Computed volume per atom, density and band gap for a set of crystals that contain selenium

We calculate the volume per atom, density and band gap of 6 crystals that contain selenium with PBEsol+D4, using VASP 6.6.1, and collect the results in the table below. The mean atomic mass is not a result of the calculations. It follows directly from the formula.

| crystal | volume per atom (Å³) | mean atomic mass (u) | density (g/cm³) | band gap (eV) |
|---|---|---|---|---|
| In3Se (Cu3Au type) | 24.7 | 105.86 | 7.12 | 0.0 |
| As2Se (I4_1/amd) | 20.5 | 76.27 | 6.17 | 0.0 |
| PbSe (rock salt) | 27.8 | 143.09 | 8.56 | 0.1 |
| InSe (R3m) | 28.0 | 96.90 | 5.75 | 0.3 |
| SnSe2 (CdI2 type) | 24.5 | 92.22 | 6.26 | 0.3 |
| CdSe (zinc blende) | 27.7 | 95.69 | 5.73 | 0.5 |

Sort the table by volume per atom, and the mean atomic mass mostly increases along with it. The tendency breaks for InSe and In3Se. With 28.0 Å³ against 24.7 Å³, the volume per atom of InSe is larger, yet its mean atomic mass (96.90 u) is lower than that of In3Se (105.86 u).